I ran HISS calculations in the unnamed plane-wave code for 8 crystals of space group P-62m. The table gives their density, volume per atom and lattice parameter c. Mean atomic mass needs no calculation here. The formula alone gives it.

| crystal | density (g/cm³) | volume per atom (Å³) | c (Å) | mean atomic mass (u) |
|---|---|---|---|---|
| ZrTiSi | 5.349 | 17.3 | 3.6986 | 56 |
| HfTiSi | 8.315 | 16.9 | 3.6644 | 85 |
| HfMoSi | 10.291 | 16.3 | 3.4006 | 101 |
| TiNbSi | 6.022 | 15.5 | 3.5561 | 56 |
| TiTaSi | 9.234 | 15.4 | 3.5523 | 86 |
| NbMoSi | 7.993 | 15.0 | 3.3063 | 72 |
| TaMoSi | 11.281 | 15.0 | 3.2883 | 102 |
| Fe5Co | 9.558 | 9.8 | 3.9206 | 56 |

Crystals with a higher density mostly have a higher mean atomic mass as well. It is a tendency, not a strict rule. Against this, Fe5Co has a higher density than HfTiSi (9.558 g/cm³ against 8.315 g/cm³). Its mean atomic mass, 56 u, is lower than that of HfTiSi, 85 u. HfTiSi has the heavier atoms, yet it is the less dense of the two. Its atoms take up more room. The volume per atom is 16.9 Å³ for HfTiSi and 9.8 Å³ for Fe5Co. Density is mean atomic mass over volume per atom, so the larger volume decides it. The highest density belongs to TaMoSi, with 11.281 g/cm³. The lowest belongs to ZrTiSi, with 5.349 g/cm³. Split the table by whether the crystals contain titanium. The 4 that do average 7.230 g/cm³ in density, the others 9.781 g/cm³.